# Elastic constant C44, transverse speed of sound and density across crystals that contain nickel

Here we give the elastic constant C44, transverse speed of sound and density for 18 crystals that contain nickel. These are calculated values, obtained with PET-OMat-S in UPET.

```
crystal            structure  C44 (GPa)  transverse speed of sound (km/s)  density (g/cm³)
NiAu7                  Fm-3m      24.70                             0.918            17.45
NiAuPd2                 P3m1      39.88                             1.804            12.96
Co4Ni3W                P-4m2     142.29                             3.044            10.89
Fe3CoNiPt               P4mm     104.24                             2.504            10.80
Co2NiRu                 P3m1      87.86                             3.189             9.81
MnCoNi3Pd3             P-4m2      94.99                             2.664             9.77
CoNiCu2                I-4m2      96.95                             2.711             9.00
In2Ni2Cu                P3m1      26.05                             1.893             8.33
MnAlInNi              P4/mmm      78.07                             2.802             7.36
ZrNiGe          half-Heusler      72.68                             3.252             7.28
TaNiSi4                 R-3m      85.16                             3.117             6.51
Al4Ni3Rh              P4/mmm     114.97                             3.098             6.45
Al4Ni3Cu              P4/mmm     112.71                             3.388             5.88
Ga2NiTe4               P-42m      15.07                             1.425             5.67
NiAs2O6                P-31m      52.23                             3.746             5.50
Mn4Al5Ni              P4/mmm     119.74                             3.994             5.28
FeNiC2O6                 R-3      42.94                             3.723             3.99
KNiF3       cubic perovskite      34.75                             3.210             3.82
```

Of all the crystals in the table, NiAu7 has the highest density (17.45 g/cm³) and KNiF3 has the lowest density (3.82 g/cm³). Sorting the table by transverse speed of sound shows the density mostly decreasing as the transverse speed of sound increases. Co2NiRu goes against the trend when set beside Ga2NiTe4. Its transverse speed of sound is higher, 3.189 km/s against 1.425 km/s, while its density is higher, 9.81 g/cm³ against 5.67 g/cm³. With almost equal transverse speed of sound, 3.189 km/s for Co2NiRu and 3.210 km/s for KNiF3, the two crystals still differ clearly in density: 9.81 g/cm³ and 3.82 g/cm³.